Computed values of band gaps for crystals of four elements

For 17 crystals of four elements, the band gaps were calculated with HSEsol, using VASP, and are given below. Before these calculations, all structures had been relaxed with PBEsol. No calculation was needed for the mean atomic mass, which followed from the formula.

| crystal | structure | band gap (eV) | mean atomic mass (u) |
|---|---|---|---|
| SiGeN2O | Cm | 5.306 | 29 |
| ScAl2InO6 | R3 | 5.099 | 31 |
| Mg4ZrSnO8 | F-43m | 4.218 | 31 |
| Sc2GaInO6 | Cm | 4.405 | 37 |
| Y2ScGaN4 | Cm | 1.728 | 44 |
| La2ScAlO6 | P4/mmm | 4.284 | 45 |
| Zr2HfTiS8 | C222 | 0.566 | 55 |
| ScAlBi2O6 | P4/mmm | 1.880 | 59 |
| KZrPBr2 | P-6m2 | 0.792 | 64 |
| Ga2In2AsP3 | Pmm2 | 1.383 | 67 |
| TiSnPb2O6 | Pmm2 | 3.347 | 68 |
| ZnSnBi2O6 | R3 | 4.214 | 70 |
| TiSn3Te4S4 | R3m | 0.000 | 87 |
| ZnPbAsP | P3m1 | 0.000 | 95 |
| CdSnTeSe | P3m1 | 0.000 | 109 |
| Pb5Te2Se2S | Imm2 | 0.598 | 148 |
| Pb4Te2SeS | C2/m | 0.841 | 149 |

Where the mean atomic mass was higher, the band gap was usually smaller. The tendency did not hold for ZnSnBi2O6 and Zr2HfTiS8. ZnSnBi2O6 had a mean atomic mass of 70 u and a band gap of 4.214 eV, while Zr2HfTiS8 had 55 u and 0.566 eV, so the higher mean atomic mass came with the larger band gap. Of the crystals in the table, 8 contain oxygen. Their band gap averaged 4.094 eV, whereas the others averaged 0.656 eV.